The table lists the minimum direct gap, electron affinity and ionisation energy of 8 films with (110) faces, calculated at the RPBE level with VASP. The crystal structures entering these calculations had been optimized with PBE.

```
crystal      crystal structure                    film  minimum direct gap (eV)  electron affinity (eV)  ionisation energy (eV)
KCl(110)                     –  11 Å, K at the surface                    4.285                    1.40                   5.690
SiO2(110)               rutile                  12.0 Å                    3.825                    4.03                   7.853
BeSiN2(110)              I-42d                   8.6 Å                    2.900                    3.35                   6.052
SiGe(110)          zinc blende         6.0 Å, H-capped                    1.621                    3.09                   4.715
ZnO(110)           zinc blende                   4.9 Å                    1.544                    4.15                   5.697
CdTe(110)          zinc blende                   9.3 Å                    1.487                    3.76                   5.244
InN(110)           zinc blende                  14.3 Å                    0.316                    4.70                   5.010
InBi(110)          zinc blende                   9.7 Å                    0.194                    3.85                   4.043
```

The minimum direct gap generally follows the ionisation energy, being larger in crystals whose ionisation energy is higher. This tendency is not without exceptions. Although BeSiN2(110) has the higher ionisation energy (6.052 eV against 5.690 eV for KCl(110)), its minimum direct gap of 2.900 eV is smaller than that of KCl(110), 4.285 eV. Likewise, CdTe(110) does not follow the trend when compared with SiGe(110): its ionisation energy is higher (5.244 eV against 4.715 eV), whereas its minimum direct gap, at 1.487 eV, is smaller than the 1.621 eV of SiGe(110). KCl(110) and ZnO(110) are almost identical in ionisation energy, with 5.690 eV and 5.697 eV, but differ markedly in minimum direct gap: 4.285 eV against 1.544 eV. The largest minimum direct gap in the table, 4.285 eV, belongs to KCl(110), and the smallest, 0.194 eV, to InBi(110).